## Computed mean nearest-neighbour distance and surface energy across films with (100) faces that contain oxygen

So far, 7 films with (100) faces that contain oxygen have been calculated with MACE-MPA-0+D3(BJ) in MACE, and their mean nearest-neighbour distance and surface energy are listed in the table.

```
crystal,crystal structure,film,mean nearest-neighbour distance (Å),surface energy (J/m²)
Ti2O3(100),Pnma,11.8 Å,1.9971,1.45
In2O3(100),Pbcn,12.0 Å,2.1311,1.41
GeSnO4(100),Cmmm,13.1 Å,1.9181,1.29
SrCaTi2O6(100),I-42m,5.5 Å,1.9590,1.15
ScGaO3(100),C2/m,6.3 Å,1.8961,0.78
GeO2(100),P4_12_12,9.9 Å,1.7619,0.66
LiTaO3(100),Cmcm,13.2 Å,1.9071,0.38
```

For surface energy, the range runs from 0.38 J/m² for LiTaO3(100) up to 1.45 J/m² for Ti2O3(100). In general, the surface energy is higher where the mean nearest-neighbour distance is larger, with some exceptions. For In2O3(100) and Ti2O3(100), things go the other way: In2O3(100) leads in mean nearest-neighbour distance with 2.1311 Å against 1.9971 Å, but its surface energy is lower, at 1.41 J/m² compared with 1.45 J/m². The mean nearest-neighbour distance of GeSnO4(100) (1.9181 Å) is close to that of LiTaO3(100) (1.9071 Å), but the surface energy is not: 1.29 J/m² compared with 0.38 J/m².